For 6 point defects in crystals that contain oxygen, the maximum gap near the Fermi level and maximum atomic spin moment were calculated with MGGAC, using VASP, and are listed in the table. These calculations start from structures that had already been relaxed with HSE06.

```
crystal   crystal structure                      defect  max. gap near the Fermi level (eV)  max. spin moment of an atom (μB)
MgO               rock salt                     3.7% Nb                               4.115                              2.13
SiO2                  I-42d                      25% Bi                               4.072                              0.28
CaSiO3     cubic perovskite   H-doped, cell of 40 atoms                               3.775                              0.20
Li2O                   Pnma  Cd-doped, cell of 48 atoms                               3.650                              0.28
In2Si2O7               C2/m  Ga-doped, cell of 44 atoms                               2.947                              0.39
Sr3V2O8                R-3m   P-doped, cell of 52 atoms                               1.313                              0.36
```

Across these entries, the maximum atomic spin moment and the maximum gap near the Fermi level vary without an evident pattern between them. The maximum gap near the Fermi level ranges from 1.313 eV for P-doped Sr3V2O8 to 4.115 eV for MgO with 3.7% Nb.